## Table of basal-plane product of resistivity and mean free path, basal-plane Drude plasma energy and maximum zone-centre phonon frequency without LO shift for crystals of space group R-3m

We calculated basal-plane product of resistivity and mean free path, basal-plane Drude plasma energy and maximum zone-centre phonon frequency without LO shift for 6 crystals of space group R-3m. The method was PBE+D3(BJ). The program was VASP. The results are listed below.

```
crystal  basal-plane product of resistivity and mean free path (×10⁻¹⁶ Ω m²)  basal-plane Drude plasma energy (eV)  max. phonon at Γ, no LO shift (cm⁻¹)
TaS2                                                                   9.463                                  5.69                                379.01
NbSe2                                                                 10.656                                  4.94                                312.34
TaSe2                                                                 10.735                                  5.23                                268.80
TaTe2                                                                 11.338                                  4.81                                221.09
Ca2N                                                                  21.773                                  3.17                                408.38
Ca2P                                                                  30.800                                  2.38                                259.98
```

Crystals with a higher basal-plane Drude plasma energy mostly have a smaller basal-plane product of resistivity and mean free path. Compare TaSe2 with NbSe2. The basal-plane Drude plasma energy of TaSe2, 5.23 eV, is higher than the 4.94 eV of NbSe2. The basal-plane product of resistivity and mean free path of TaSe2, 10.735 ×10⁻¹⁶ Ω m², is larger than the 10.656 ×10⁻¹⁶ Ω m² of NbSe2. This goes against the tendency. The basal-plane product of resistivity and mean free path ranges from 9.463 ×10⁻¹⁶ Ω m² for TaS2 to 30.800 ×10⁻¹⁶ Ω m² for Ca2P. The 3 crystals that contain tantalum have a mean basal-plane product of resistivity and mean free path of 10.512 ×10⁻¹⁶ Ω m². The others have a mean of 21.076 ×10⁻¹⁶ Ω m².